Density of states near the Fermi level, change in volume per atom and distance to the site's neighbours for a set of point defects in crystals that contain rhenium

Below are 18 point defects in crystals that contain rhenium with their density of states near the Fermi level, change in volume per atom and distance to the site's neighbours, all calculated with r2SCAN using VASP.

```
crystal     crystal structure                      defect  DOS within 0.4 eV of the Fermi level (states/eV per atom)  change in volume (%)  mean distance to neighbours (Å)
ReO3                ReO3 type   W-doped, cell of 32 atoms                                                      0.239                 0.365                            1.897
ReW2O9                   Cmmm  Nb-doped, cell of 24 atoms                                                      0.095                 1.488                            1.979
ReB2                 P6_3/mmc                     6.25% P                                                      0.154                 2.978                            1.983
Ti2ReB2                P4/mbm                       25% F                                                      0.266                 3.884                            2.009
RuReB4                  P-6m2  Mn-doped, cell of 24 atoms                                                      0.198                −1.584                            2.165
Re2C                 P6_3/mmc   S-doped, cell of 24 atoms                                                      0.264                 2.751                            2.271
Re7B3                  P6_3mc                     16.7% S                                                      0.540                 2.674                            2.312
Re3MoTe4S4                R3m  Cl-doped, cell of 24 atoms                                                      0.183                −0.089                            2.408
ThReB4                   Cmmm   W-doped, cell of 24 atoms                                                      0.275                 0.532                            2.443
AlRe3                    Cmcm   C-doped, cell of 24 atoms                                                      0.636                −3.526                            2.538
NbReSi                  P-62m                    11.1% Ge                                                      0.449                 1.352                            2.572
RuRe2B2                P4/mbm                     12.5% W                                                      0.538                 0.443                            2.649
ReMoTe2S2                Imm2                    12.5% As                                                      0.340                −0.934                            2.664
ReW6                     C2/m                     16.7% V                                                      0.484                −2.373                            2.695
ReMo3                  P4/mmm                    16.7% Ta                                                      0.651                 1.533                            2.732
Re                        hcp  Mo-doped, cell of 36 atoms                                                      0.810                 0.239                            2.772
ReSi                    P2_13  Cd-doped, cell of 32 atoms                                                      0.560                 1.298                            2.797
ZrReSi                  P-62m  Hf-doped, cell of 27 atoms                                                      0.244                −0.276                            2.861
```

As a tendency, the density of states near the Fermi level is higher where the distance to the site's neighbours is larger. Hf-doped ZrReSi and Re7B3 with 16.7% S go against it. Although the distance to the site's neighbours of Hf-doped ZrReSi (2.861 Å) is larger than that of Re7B3 with 16.7% S (2.312 Å), its density of states near the Fermi level (0.244 states/eV per atom) is lower than the 0.540 states/eV per atom of Re7B3 with 16.7% S. Those that contain silicon, 3 in all, average 2.743 Å in distance to the site's neighbours. The remaining crystals average 2.368 Å. Of these, Hf-doped ZrReSi has the largest distance to the site's neighbours (2.861 Å) and W-doped ReO3 the smallest distance to the site's neighbours (1.897 Å).